The values in the table were not taken from experiment but calculated with PBEsol in VASP: they gave the Young's modulus and band gap of 10 crystals of space group Fm-3m that contain oxygen.

| crystal | Young's modulus (GPa) | band gap (eV) |
|---|---|---|
| Ca6SiGeO2 | 125.9 | 0.000 |
| Ba2NbSnO6 | 167.2 | 0.000 |
| NbVAg2O6 | 199.4 | 0.350 |
| Ba2RuSnO6 | 238.6 | 0.000 |
| Ba2ZrPdO6 | 242.0 | 1.156 |
| Ba2TaRuO6 | 246.7 | 0.000 |
| Ba2TiTaO6 | 267.6 | 0.000 |
| Ca2TiMnO6 | 281.4 | 0.728 |
| Rb2NbSbO6 | 297.6 | 1.939 |
| LaScAl2O6 | 345.6 | 1.783 |

When the crystals were compared by band gap and by Young's modulus, a larger band gap was mostly matched by a higher Young's modulus. This did not hold for NbVAg2O6 and Ba2TaRuO6. Although the band gap was larger for NbVAg2O6 (0.350 eV) than for Ba2TaRuO6 (0.000 eV), the Young's modulus of NbVAg2O6 (199.4 GPa) was lower than that of Ba2TaRuO6 (246.7 GPa). For the 5 entries that contain barium, the mean band gap came to 0.231 eV, whereas the other entries gave 0.960 eV.